# Calculated band gaps for crystals of three elements

Take 12 crystals of three elements. Their band gaps were worked out with r2SCAN in GPAW, and that is what the table shows. The starting point is a set of structures relaxed with rev-vdW-DF2, a different method from the one behind these results. The mean atomic mass column is different from the others, since it comes straight from the formula rather than from any calculation.

```
crystal           mean atomic mass (u)  band gap (eV)
W2Te3Se (P3m1)                   138.2           0.86
NbWSe4 (P-6m2)                    98.8           0.00
GeSnSe2 (Pmn2_1)                  87.3           0.62
Sn2SeS (Pmn2_1)                   87.1           0.82
PtSnS4 (C2/m)                     73.7           0.90
PdSeS (Pca2_1)                    72.5           0.00
MoSeS (P3m1)                      69.0           0.00
SnPbF4 (P4/nmm)                   67.0           3.70
Ge3Sn2C3 (P3m1)                   61.4           0.00
V2TeS3 (P3m1)                     54.3           0.00
ZnSnO2 (P4mm)                     54.0           1.88
Ga2NCl (Pmn2_1)                   47.2           2.12
```

Knowing the band gap of a crystal here doesn't tell you much about its mean atomic mass, since the two aren't related in any obvious way.